Elastic constant C11, shear modulus and elastic constant C13 in crystals of space group P3m1

The table lists the calculated elastic constant C11, shear modulus and elastic constant C13 of 8 crystals of space group P3m1, obtained with PET-OMat-S in UPET 0.3.1.

```
crystal	C11 (GPa)	shear modulus (GPa)	C13 (GPa)
ZnHg2Te2S	49.5	11.1	27
SiGeSn2Pb2	59.5	17.1	24
In3SbAs2	70.9	19.9	25
InCuAuBi	88.5	18.1	53
Ni5Pd3Si2Ge2	246.6	34.2	115
TiTa2CrN4	262.9	48.6	171
Ni5Pt3Si4	294.8	51.6	125
ScAl3Ga2N6	314.7	92.3	91
```

The elastic constant C11 broadly follows the shear modulus: crystals whose shear modulus is higher mostly have a higher elastic constant C11. In3SbAs2 departs from this: its shear modulus is higher than that of InCuAuBi (19.9 GPa against 18.1 GPa), yet its elastic constant C11 is lower (70.9 GPa against 88.5 GPa). The shear modulus ranges from 11.1 GPa for ZnHg2Te2S to 92.3 GPa for ScAl3Ga2N6.